### Band gap, density and mean nearest-neighbour distance across a set of crystals that contain sulfur

The workflow computed band gap, density and mean nearest-neighbour distance for 10 crystals that contain sulfur. It used PBE as the method and GPAW as the program. The results are collected in the following table. Band gaps calculated with PBE are usually smaller than measured ones. The results say nothing about whether every crystal can be made. Some of these crystals exist only on paper.

```
crystal,structure,band gap (eV),density (g/cm³),mean nearest-neighbour distance (Å)
YPbPS,P4/mmm,0.000,6.1,2.90
PdS,wurtzite,0.000,5.9,2.35
NbTeS,F-43m,0.000,5.6,2.59
LiTaS2,P6_3/mmc,0.167,5.5,2.33
Cu4SeS3,P3m1,0.000,4.8,2.27
Mn2HgS3,Imm2,0.000,4.8,2.45
Cd2BiAsS6,P-31c,0.227,4.5,2.52
HfS2,I-42d,2.458,4.1,2.40
ZnSiS3,R3c,0.364,3.6,2.30
NaLi2CuS2,P-6m2,0.490,2.8,2.59
```

The density and the band gap mostly move in opposite directions. Where the density is higher, the band gap is usually smaller. Compare LiTaS2 with Cu4SeS3. The density is 5.5 g/cm³ for LiTaS2 and 4.8 g/cm³ for Cu4SeS3, so it is higher for LiTaS2. The band gap is 0.167 eV for LiTaS2 and 0.000 eV for Cu4SeS3, which is larger for LiTaS2.